### Table of electronic permittivity, Debye temperature and effective hole mass for crystals of space group Imm2

Table lists 13 crystals of space group Imm2 with electronic permittivity, Debye temperature and effective hole mass, calculated with PBEsol in VASP 6.6.1.

| crystal | electronic relative permittivity | elastic Debye temperature (K) | hole mass (mₑ) |
|---|---|---|---|
| LuScInN3 | 9.6 | 535.77 | 0.599 |
| Si2GeSnO8 | 4.0 | 756.80 | 1.316 |
| Al4GaP5 | 8.7 | 505.40 | 0.315 |
| In2B3N5 | 6.8 | 703.35 | 0.759 |
| BaSc2TiO6 | 5.1 | 506.95 | 1.612 |
| Mg4H5F3 | 2.9 | 643.45 | 1.243 |
| AlGaInP3 | 10.0 | 392.11 | 0.233 |
| Zn2BeSeS2 | 6.2 | 385.85 | 0.388 |
| SrSc2TiO6 | 4.9 | 496.07 | 1.615 |
| Al2GaP3 | 9.0 | 489.70 | 0.299 |
| Al2Se2S | 5.8 | 278.97 | 1.156 |
| SiSnC2O8 | 3.2 | 466.65 | 2.536 |
| Zn3SeS2 | 6.5 | 322.13 | 0.321 |

Crystals with a larger effective hole mass mostly have a lower electronic permittivity. SrSc2TiO6 vs Mg4H5F3: the effective hole mass of SrSc2TiO6 is larger (1.615 mₑ vs 1.243 mₑ), its electronic permittivity higher (4.9 vs 2.9). Contrary to the trend. One more deviation concerns LuScInN3 and Al4GaP5. Of the two, LuScInN3 has the larger effective hole mass, 0.599 mₑ to 0.315 mₑ. Its electronic permittivity (9.6) is nevertheless higher than that of Al4GaP5 (8.7). Crystals that contain oxygen: 4, mean effective hole mass 1.770 mₑ. All others: mean 0.590 mₑ. SiSnC2O8 has the largest effective hole mass in the table, 2.536 mₑ. AlGaInP3 has the smallest, 0.233 mₑ.